Below are 18 crystals of two elements. The transverse speed of sound, density and Young's modulus shown for them are SevenNet-l3i5+D3(BJ) results from SevenNet.

```
crystal	transverse speed of sound (km/s)	density (g/cm³)	Young's modulus (GPa)
SiC (P6_3mc)	6.21	3.2	315
GaN (zinc blende)	3.84	6.0	228
ZnO (wurtzite)	2.59	5.6	102
ZnO (P4_2/mnm)	2.30	5.3	79
ZrO2 (P4_2/nmc)	3.23	5.9	166
CdSe (wurtzite)	1.46	5.5	33
CdS (wurtzite)	1.63	4.7	35
MgS (P6_3mc)	2.97	2.1	50
AlAs (zinc blende)	2.83	3.7	79
HfO2 (fluorite)	3.21	10.8	294
Mg3Bi2 (P-3m1)	1.29	5.9	28
As2O3 (Fd-3m)	1.55	3.9	22
NaN3 (R-3m)	1.97	1.9	20
Sc2Te3 (R-3m)	1.75	5.6	43
HfO2 (P2_1/c)	3.06	10.1	243
HfS2 (Pa-3)	2.35	6.7	99
Sb2Te3 (R-3m)	1.60	6.6	44
AlAs (wurtzite)	2.83	3.7	79
```

Now compare the Young's modulus with the transverse speed of sound. Crystals whose Young's modulus is higher mostly have a higher transverse speed of sound too. This is a tendency, not a strict rule. Not every pair follows this. For HfS2, the Young's modulus is 99 GPa, above the 50 GPa of MgS. But the transverse speed of sound of HfS2 is 2.35 km/s, which is lower than the 2.97 km/s of MgS. Look at the 3 crystals that contain hafnium. On average their Young's modulus is 212 GPa. For the rest it is 88 GPa.